# Computed band gaps for crystals that contain boron

The band gaps reported here for 7 crystals that contain boron are calculated values. I obtained them with PBE+D3(BJ), as implemented in VASP 6.6.1, and list them in the table. Unlike the other columns, the mean atomic mass is not a result of the calculations but is fixed by the formula.

```
crystal  structure  mean atomic mass (u)  band gap (eV)
B2O          P-3m1                  12.5            0.0
BN        P6_3/mmc                  12.4            4.2
BN            Fmm2                  12.4            3.6
Zr2BAs3       P3m1                  69.7            0.0
BH12C3N        R3m                   4.3            6.4
BN           P-3m1                  12.4            4.3
ZrB2        P6/mmm                  37.6            0.0
```

Although the mean atomic mass is almost equal for B2O (12.5 u) and BN (P-3m1) (12.4 u), the band gap is 0.0 eV for the former and 4.3 eV for the latter. On the whole, the band gap falls as the mean atomic mass rises: where the mean atomic mass is higher, the band gap is mostly smaller.

Calculations with PBE+D3(BJ) typically yield band gaps that fall short of experimental values.